# Calculated density, volume per atom and formation energy of crystals of space group I4mm that contain silver

Using VASP with r2SCAN, we calculated the density, volume per atom and formation energy of 11 crystals of space group I4mm that contain silver. The results are tabulated here. Mean atomic mass is derived from composition, not from the calculations.

| crystal | density (g/cm³) | volume per atom (Å³) | mean atomic mass (u) | formation energy (eV/atom) |
|---|---|---|---|---|
| Cs2InAgClF5 | 4.979 | 20.6 | 62 | −2.4521 |
| Cs2AgBiI5Br | 4.967 | 43.4 | 130 | −1.1912 |
| SrAg2BiP | 7.435 | 24.3 | 109 | −0.3792 |
| Zr4Ag4Si3Ge5 | 7.300 | 17.7 | 78 | −0.3664 |
| BaIn2AgIr | 8.731 | 25.4 | 133 | −0.3063 |
| AlCuAg | 7.673 | 14.3 | 66 | −0.0941 |
| Zr4Ti4Ag3Hg | 7.698 | 19.4 | 90 | −0.0770 |
| Zr4Ti4CuAg3 | 6.976 | 18.7 | 79 | −0.0472 |
| InCu2AgAu2 | 11.862 | 17.4 | 124 | −0.0244 |
| TiTaCu2Ag | 10.289 | 15.0 | 93 | 0.1153 |
| TiCu2AgW | 10.707 | 14.5 | 93 | 0.2534 |

Across the set, density spans 4.967 g/cm³ (Cs2AgBiI5Br) to 11.862 g/cm³ (InCu2AgAu2). Where the formation energy is higher, the density is usually higher too. An exception is Zr4Ti4CuAg3, whose formation energy of −0.0472 eV/atom exceeds that of BaIn2AgIr (−0.3063 eV/atom), yet whose density (6.976 g/cm³) is lower than that of BaIn2AgIr (8.731 g/cm³).